## Data brief: density of states near the Fermi level and net spin moment per atom of crystals of space group F-43m

The table lists the density of states near the Fermi level and net spin moment per atom of 8 crystals of space group F-43m, calculated with PBE in Quantum ESPRESSO 7.5. The crystal structures had been relaxed with PBEsol before these calculations.

```
crystal   DOS within 0.2 eV of the Fermi level (states/eV per atom)  net moment per atom (μB)
MnNiAuGe                                                       0.57                     1.023
MnNiRuGe                                                       0.69                     1.059
CoNiCuRu                                                       1.17                     0.970
TiPt4Mo                                                        0.98                     0.238
MnNiPtGe                                                       0.58                     0.999
ZnNiAuRh                                                       1.03                     0.169
TiCo4W                                                         1.57                     0.195
MnCoNiGe                                                       0.90                     1.167
```

MnCoNiGe had the largest net spin moment per atom, at 1.167 μB, and ZnNiAuRh the smallest, at 0.169 μB. In general, the net spin moment per atom was smaller where the density of states near the Fermi level was higher. An exception appeared between MnCoNiGe and MnNiAuGe. The density of states near the Fermi level was 0.90 states/eV per atom for MnCoNiGe and 0.57 states/eV per atom for MnNiAuGe, but the net spin moment per atom was 1.167 μB and 1.023 μB, so the net spin moment per atom of MnCoNiGe was larger. For the 4 entries that contain germanium, the mean net spin moment per atom came to 1.062 μB. For the others it came to 0.393 μB.